We compute the maximum atomic spin moment and degree of spin polarisation near the Fermi level of 8 crystals of four elements with optB88-vdW, using VASP 6.6.1, and collect the results in the table. Before these calculations, we relax the crystal structures with PBE.

```
crystal            max. spin moment of an atom (μB)  degree of spin polarisation (%)
LaYFe2O6 (P4/mmm)                             2.409                            70.75
CaLaFe2O6 (Fm-3m)                             2.628                            56.00
MnCoNi5Pt (Pmmm)                              3.273                            42.06
Mn6AlGaC2 (Fm-3m)                             1.324                            39.37
NaLaRu2O6 (I-42m)                             1.160                            25.46
HfVAsP (Imm2)                                 0.567                            20.24
NbCo3Ir3Mo (Pm)                               0.511                            10.89
TaCo3Ir3Mo (Pm)                               0.456                            10.73
```

Where the maximum atomic spin moment is larger, the degree of spin polarisation near the Fermi level is usually higher too. One exception involves MnCoNi5Pt and LaYFe2O6. The maximum atomic spin moment of MnCoNi5Pt is larger (3.273 μB against 2.409 μB), but its degree of spin polarisation near the Fermi level is lower (42.06 % against 70.75 %). The table places LaYFe2O6 at the top in degree of spin polarisation near the Fermi level, with 70.75 %, and TaCo3Ir3Mo at the bottom, with 10.73 %.